The table holds 15 crystals of three elements. It lists their density and mean nearest-neighbour distance. CP2K 2026.2 was used to compute these with PBE+D3(BJ). The mean atomic mass is not a calculated result. It follows from the formula.

\begin{tabular}{lrrrr}
\hline
crystal & structure & mean atomic mass (u) & density (g/cm³) & mean nearest-neighbour distance (Å) \\
\hline
Ag4AsF & R-3m & 88 & 8.47 & 2.4923 \\
AuTe2I & Pmma & 145 & 7.80 & 2.8825 \\
Cd3TeSe2 & P-3m1 & 104 & 7.03 & 2.8756 \\
In2AgN & P4/mmm & 88 & 5.88 & 2.2715 \\
Sn4Te3S5 & Pm & 85 & 5.46 & 2.7132 \\
CdPbS2 & R3m & 96 & 5.24 & 2.6261 \\
In2SbP & P-4m2 & 96 & 5.23 & 2.6580 \\
MgZn5O6 & P3m1 & 37 & 5.07 & 1.9921 \\
LiGaTe2 & I-42d & 83 & 4.75 & 2.6507 \\
GaAlN2 & R3m & 31 & 4.69 & 1.9069 \\
AlCuS2 & I-42d & 39 & 3.55 & 2.2660 \\
Cs3TlCl6 & Fm-3m & 82 & 3.44 & 2.9749 \\
Li7InO4 & Pmmm & 19 & 2.87 & 1.8911 \\
SrCaH4 & Pmn2\_1 & 22 & 2.80 & 2.3449 \\
CsP4F13 & I-4 & 28 & 2.62 & 1.7570 \\
\hline
\end{tabular}

Crystals with a higher mean atomic mass mostly have a larger mean nearest-neighbour distance as well. This is a tendency, not a strict rule. Compare CdPbS2 with Cs3TlCl6. The mean atomic mass is higher for CdPbS2, at 96 u against 82 u. The mean nearest-neighbour distance of CdPbS2, 2.6261 Å, is nevertheless smaller than that of Cs3TlCl6, 2.9749 Å. Another exception follows from MgZn5O6 and SrCaH4. For MgZn5O6, the mean atomic mass is 37 u. For SrCaH4, it is 22 u. So MgZn5O6 has the higher mean atomic mass. The mean nearest-neighbour distance of MgZn5O6, however, is smaller: 1.9921 Å against 2.3449 Å. Cs3TlCl6 has the largest mean nearest-neighbour distance in the table, at 2.9749 Å. CsP4F13 has the smallest, at 1.7570 Å.